Degree of spin polarisation near the Fermi level, volume per atom and net spin moment per atom for a set of crystals that contain iron

The table below lists the degree of spin polarisation near the Fermi level, volume per atom and net spin moment per atom of 14 crystals that contain iron, calculated with WC in GPAW 26.7.0.

\begin{tabular}{lrrr}
\hline
crystal & degree of spin polarisation (\%) & volume per atom (Å³) & net moment per atom (μB) \\
\hline
VFe2Si (Heusler) & 81.17 & 10.9 & 0.198 \\
FeNiP (P-62m) & 70.79 & 10.7 & 0.405 \\
ZnFe3C (Pm-3m) & 69.53 & 10.5 & 0.809 \\
Fe3Ge (Cu3Au type) & 60.89 & 11.7 & 1.558 \\
FeNi3 (Cu3Au type) & 57.24 & 10.7 & 1.178 \\
FeB2 (P6/mmm) & 56.86 & 7.2 & 0.212 \\
MnFe (CsCl type) & 50.44 & 10.8 & 1.510 \\
InFe6Si (R-3m) & 30.04 & 11.9 & 1.399 \\
FeNi (P4/mmm) & 28.05 & 10.9 & 1.571 \\
Fe6SiPb (R-3m) & 13.26 & 12.3 & 1.392 \\
Fe6SiSn (R-3m) & 12.71 & 11.9 & 1.322 \\
GaFe3 (P6\_3/mmc) & 11.83 & 11.8 & 1.575 \\
Fe3Sn (P6\_3/mmc) & 8.60 & 13.3 & 1.634 \\
GaFe3 (Cu3Au type) & 4.88 & 11.9 & 1.704 \\
\hline
\end{tabular}

Among these crystals, the degree of spin polarisation near the Fermi level is highest for VFe2Si (81.17 %) and lowest for GaFe3 (Cu3Au type) (4.88 %). As a general tendency, rather than a rule, the crystals with a larger net spin moment per atom are those with a lower degree of spin polarisation near the Fermi level.

Fe3Ge departs from this tendency: its net spin moment per atom is larger than that of Fe6SiSn (1.558 μB against 1.322 μB), yet its degree of spin polarisation near the Fermi level is higher (60.89 % against 12.71 %). Fe3Ge and GaFe3 (P6_3/mmc) have nearly the same net spin moment per atom (1.558 μB and 1.575 μB), yet their degree of spin polarisation near the Fermi level differs clearly (60.89 % against 11.83 %).